For 10 crystals of space group R3m that contain antimony we calculated the lattice parameter a and density with AM05 in SIESTA, and the results are gathered in the table below. The mean atomic mass is included for reference and is fixed by the formula, not by any calculation.

| crystal | a (Å) | mean atomic mass (u) | density (g/cm³) |
|---|---|---|---|
| InB4Sb4As | 3.575 | 72.0 | 5.90 |
| AuSbAsI | 4.029 | 130.1 | 7.93 |
| SbAs | 4.094 | 98.3 | 6.27 |
| SbTe3 | 4.144 | 126.1 | 6.81 |
| Sb3As | 4.226 | 110.1 | 6.45 |
| GaInSbAs | 4.351 | 95.3 | 5.42 |
| Ga4InSb4As | 4.355 | 95.6 | 5.42 |
| Al4InSb4As | 4.363 | 78.5 | 4.43 |
| GaAlSb2 | 4.364 | 85.1 | 4.81 |
| Al2GaInSb4 | 4.433 | 90.7 | 4.89 |

Al2GaInSb4 shows the largest lattice parameter a in this set, 4.433 Å, and InB4Sb4As the smallest, 3.575 Å. As a rule of thumb for this table, a larger lattice parameter a goes along with a lower density, though not in every case. The tendency does not hold for SbTe3 and InB4Sb4As. Although the lattice parameter a of SbTe3 is larger (4.144 Å against 3.575 Å), its density is higher than that of InB4Sb4As (6.81 g/cm³ against 5.90 g/cm³). Averaged over the 4 crystals that contain gallium, the lattice parameter a is 4.376 Å, compared with 4.072 Å for the rest.